For 9 crystals of space group R-3m that contain antimony, density of states near the Fermi level and mean nearest-neighbour distance were computed with PBEsol, using VASP, and are collected below.

| crystal | DOS within 0.2 eV of the Fermi level (states/eV per atom) | mean nearest-neighbour distance (Å) |
|---|---|---|
| GdYSb2 | 0.16 | 3.070 |
| GaSbN2 | 0.17 | 2.247 |
| YSc3Sb4 | 0.18 | 2.926 |
| NaAg4Sb2 | 0.28 | 2.856 |
| Al2SbP | 0.37 | 2.613 |
| Ga2SbP | 0.43 | 2.623 |
| In2SbP | 0.47 | 2.810 |
| ScGaSb2 | 0.62 | 2.878 |
| Nb3Sb2 | 0.69 | 2.852 |

Knowing the mean nearest-neighbour distance of a crystal here says little about its density of states near the Fermi level.